The table lists the calculated change in volume per atom and distance to the site's neighbours of 18 point defects in crystals that contain titanium, obtained with PET-OMat-S in UPET.

```
crystal	crystal structure	defect	change in volume (%)	mean distance to neighbours (Å)
ZrTiSi2O8	Pm	6.25% N	5.64	1.685
TiO2	I4_1/amd	25% V, +0.75% biaxial strain in the (001) plane	-0.03	1.963
TiGe3O8	C2/m	12.5% N	1.49	1.966
Sr2TiO4	I4/mmm	Fe-doped, cell of 35 atoms	-0.53	1.986
TiSi3O8	P2/m	Nb-doped, cell of 48 atoms	0.97	1.996
HfTiN2	Pmmn	V-doped, cell of 32 atoms	-0.59	2.158
Ba4Zr2HfTiO12	I4mm	8.33% N	1.62	2.166
Ti2Ta2NbC5	R3m	25% W	0.27	2.191
ZrTi3O8	Cmmm	Bi-doped, cell of 24 atoms	5.66	2.223
HfTi3O8	Pm	F-doped, cell of 24 atoms	1.28	2.257
TiMoN2	P-6m2	25% Sb	4.52	2.314
Ti3Se4	P6_3/m	P-doped, cell of 28 atoms	-0.25	2.473
TiSi2	Fddd	6.25% Sn, −3% biaxial strain in the (010) plane	1.77	2.728
ZrHfTi2Si4	P-1	In-doped, cell of 32 atoms	2.06	2.786
CaTi2S4	P2/m	12.5% Pb	4.12	2.807
Ti2Sn	P6_3/mmc	Nb-doped, cell of 36 atoms	0.04	3.045
Ti4HgPbC2	P-6m2	Bi-doped, cell of 32 atoms	0.25	3.120
K2TiCuS4	P-6m2	F-doped, cell of 32 atoms	1.62	3.162
```

Of all entries, F-doped K2TiCuS4 has the largest distance to the site's neighbours and ZrTiSi2O8 with 6.25% N the smallest distance to the site's neighbours, with 3.162 Å and 1.685 Å. The change in volume per atom and the distance to the site's neighbours show no clear relation in this table. Averaged over the 8 crystals that contain oxygen, the distance to the site's neighbours is 2.030 Å. The remaining crystals average 2.678 Å.